**Results for bromine-doped crystals: change in volume per atom and distance to the site's neighbours**

For 13 bromine-doped crystals, change in volume per atom and distance to the site's neighbours were calculated with PBE+D3(BJ) in the unnamed code. The table sums up what came out.

| crystal | crystal structure | defect | change in volume (%) | mean distance to neighbours (Å) |
|---|---|---|---|---|
| WMoS4 | P-3m1 | Br-doped, cell of 48 atoms | 0.4 | 2.631 |
| Sb4Te3Se3 | Pm | Br-doped, cell of 40 atoms | 0.3 | 3.219 |
| Hf2Se3S | P3m1 | Br-doped, cell of 24 atoms | 0.9 | 2.787 |
| Nb2W2Se3S5 | P3m1 | Br-doped, cell of 36 atoms | 0.2 | 2.630 |
| TaMoS4 | P-6m2 | Br-doped, cell of 24 atoms | 1.5 | 2.656 |
| MoSeS | R3m | Br-doped, −3% biaxial strain in the (0001) plane, cell of 36 atoms | 1.0 | 2.567 |
| Ga4TeSe2S | P3m1 | Br-doped, cell of 32 atoms | 1.9 | 2.687 |
| SnS2 | CdI2 type | Br-doped, +1.6% biaxial strain in the (0001) plane, cell of 27 atoms | 2.3 | 2.877 |
| ZrSeS | C2/m | Br-doped, cell of 36 atoms | 0.7 | 2.815 |
| Ga4TeSe3 | P3m1 | Br-doped, +2.4% biaxial strain in the (0001) plane, cell of 32 atoms | 0.7 | 2.766 |
| Bi2Sb4Te9 | Cm | Br-doped, cell of 30 atoms | 0.1 | 3.232 |
| In4Te2SeS | P3m1 | Br-doped, cell of 32 atoms | 1.3 | 2.874 |
| GaSe | R3m | Br-doped, +2% biaxial strain in the (0001) plane, cell of 28 atoms | 0.1 | 2.695 |

Of all the crystals listed, Br-doped Bi2Sb4Te9 has the largest distance to the site's neighbours (3.232 Å) and Br-doped MoSeS the smallest (2.567 Å). Knowing the change in volume per atom of a crystal here tells you little about its distance to the site's neighbours.